**Sheets that contain sulfur, calculated electron affinity and mean nearest-neighbour distance**

VASP 6.6.1 calculations with r2SCAN+rVV10 provided the electron affinity and mean nearest-neighbour distance of the 9 sheets that contain sulfur in the table.

| crystal | form | electron affinity (eV) | mean nearest-neighbour distance (Å) |
|---|---|---|---|
| CoSbS3 | single layer | 5.1 | 2.3150 |
| GeS | single layer | 3.4 | 2.4052 |
| WS2 | parallel, S over S | 4.0 | 2.4082 |
| CrSBr | 2 layers | 5.5 | 2.4280 |
| Ti3SnS8 | 2 layers | 6.4 | 2.4449 |
| GeSnSeS | 2 layers | 3.9 | 2.5180 |
| SnS2 | 2 layers | 5.2 | 2.5689 |
| Bi2S3 | single layer | 5.2 | 2.7746 |
| Bi2Sb2Te4SeS | single layer | 4.4 | 2.9625 |

For these crystals, the electron affinity and the mean nearest-neighbour distance appear unrelated. The mean nearest-neighbour distance ranges from 2.3150 Å for CoSbS3 to 2.9625 Å for Bi2Sb2Te4SeS.